Calculated formation energy and Debye temperature of crystals that contain lithium

Calculations with PBE in the unnamed code gave the formation energy and Debye temperature of 9 crystals that contain lithium, which are collected in the table below.

```
crystal,structure,formation energy (eV/atom),elastic Debye temperature (K)
Li2TaNbO6,R-3,-2.6210,608.18
NaLi3H8Cl4O4,C2/m,-1.3631,383.45
Na3LiH8Cl4O4,C2/m,-1.3505,349.86
Na3Li5Se4,P-43m,-1.1425,233.59
LiRh2Si2,P4/mbm,-0.7570,452.38
LiAuTe,Fddd,-0.5197,90.87
Li7Sn2,Cmmm,-0.3821,358.68
Rb2LiAu3,P-3m1,-0.3413,115.70
NaLiSn4As4,P2/m,-0.2470,187.40
```

Crystals with a higher Debye temperature tended to have a lower formation energy. This tendency did not hold for LiRh2Si2 and Na3LiH8Cl4O4. Although LiRh2Si2 had the higher Debye temperature (452.38 K against 349.86 K), its formation energy of -0.7570 eV/atom was higher than the -1.3505 eV/atom of Na3LiH8Cl4O4. The highest formation energy in the table was that of NaLiSn4As4 (-0.2470 eV/atom), and the lowest was that of Li2TaNbO6 (-2.6210 eV/atom). Averaged over the 3 crystals that contain oxygen, the formation energy was -1.7782 eV/atom, and over the remaining ones -0.5649 eV/atom.